Crystals that contain gallium: calculated Poisson's ratio, elastic constant C13 and volume per atom

Below are the calculated Poisson's ratio, elastic constant C13 and volume per atom of 13 crystals that contain gallium. All values come from PET-OMAD-S calculations in UPET 0.3.1.

| crystal | structure | Poisson's ratio | C13 (GPa) | volume per atom (Å³) |
|---|---|---|---|---|
| GaIn4As3N8 | P3m1 | 0.403 | 74.5 | 14.454 |
| Ga2InSbN2 | P3m1 | 0.393 | 20.9 | 16.816 |
| AlGaAg2Se4 | I-4 | 0.388 | 50.2 | 24.184 |
| TaGaC2 | P3m1 | 0.357 | 103.0 | 13.381 |
| GaCuS2 | I-42d | 0.320 | 70.0 | 18.268 |
| AlGa5Bi6 | P3m1 | 0.301 | 20.7 | 31.705 |
| GaInN2 | P4/nmm | 0.291 | 125.8 | 11.147 |
| Ga2InAs2P | P3m1 | 0.285 | 35.1 | 23.606 |
| Ga7Sb6As | R3m | 0.270 | 26.2 | 27.673 |
| AlGa3SbAs3 | P3m1 | 0.268 | 28.9 | 24.153 |
| Ta3Ga2 | P4/mbm | 0.266 | 128.1 | 16.197 |
| Ga3AlN4 | P3m1 | 0.265 | 92.2 | 11.156 |
| GaSbP6 | R3m | 0.243 | 34.6 | 18.842 |

In this set, AlGa5Bi6 has the lowest elastic constant C13, 20.7 GPa, and Ta3Ga2 the highest, 128.1 GPa. In general, the elastic constant C13 is lower where the volume per atom is larger. AlGaAg2Se4 and Ga2InSbN2 run against this tendency. The volume per atom is 24.184 Å³ for AlGaAg2Se4 and 16.816 Å³ for Ga2InSbN2, but the elastic constant C13 of AlGaAg2Se4, 50.2 GPa, is higher than that of Ga2InSbN2, 20.9 GPa. Averaged over the 4 crystals that contain antimony, the elastic constant C13 is 27.6 GPa, compared with 77.7 GPa for the rest.